### Crystals of space group P-4m2 that contain phosphorus: band gaps

The band gaps of 11 crystals of space group P-4m2 that contain phosphorus were calculated with PBE, using FLEUR, and are given in the table. Before these runs, each structure was relaxed with PBEsol. The mean atomic mass column comes from the formula, not from the calculations.

| crystal | band gap (eV) | mean atomic mass (u) |
|---|---|---|
| Al2Ga2As3P | 1.211 | 56.1 |
| GaInP2 | 0.995 | 61.6 |
| AlBP2 | 0.630 | 24.9 |
| AlGa3P4 | 1.587 | 45.0 |
| B2SbP | 0.551 | 43.6 |
| Ga2AsP | 1.121 | 61.3 |
| Al2PN | 0.000 | 24.7 |
| Al2SbP | 0.624 | 51.7 |
| Ga2SbP | 0.169 | 73.0 |
| In2SbP | 0.000 | 95.6 |
| ScGaP2 | 0.856 | 44.2 |

Series with one element going down its group: B2SbP 0.551 eV, Al2SbP 0.624 eV, Ga2SbP 0.169 eV, In2SbP 0.000 eV. Band gap goes up and down. Here band gap says little about mean atomic mass. Band gap averages 0.990 eV over the 6 crystals that contain gallium and 0.361 eV over the remaining ones.